# Table of band gap and volume per atom: crystals that contain iodine

Each row gives the calculated band gap and volume per atom of one of 9 crystals that contain iodine (WC, SIESTA).

| crystal | structure | band gap (eV) | volume per atom (Å³) |
|---|---|---|---|
| RbIO3 | R3m | 1.6 | 17.908 |
| Na3SI | Pm-3m | 2.5 | 29.504 |
| SbTe2I | Pmma | 0.0 | 35.074 |
| Na2PdI6 | Fm-3m | 0.0 | 35.385 |
| RbAgI2 | P-3m1 | 2.2 | 36.054 |
| TlPbI3 | Cmcm | 1.9 | 40.088 |
| Rb2AuSbI6 | P4/mmm | 0.0 | 40.616 |
| Cs2GeSnI6 | P4/m | 0.2 | 43.089 |
| CsKICl | P4/mmm | 4.2 | 45.165 |

Here volume per atom and band gap vary without a clear connection. The volume per atom hardly separates Na2PdI6 (35.385 Å³) from RbAgI2 (36.054 Å³), but the band gap does: 0.0 eV against 2.2 eV.

Band gaps from WC are usually smaller than measured ones. Some of these crystals exist only on paper, and calculations like these do not show which of them can be made.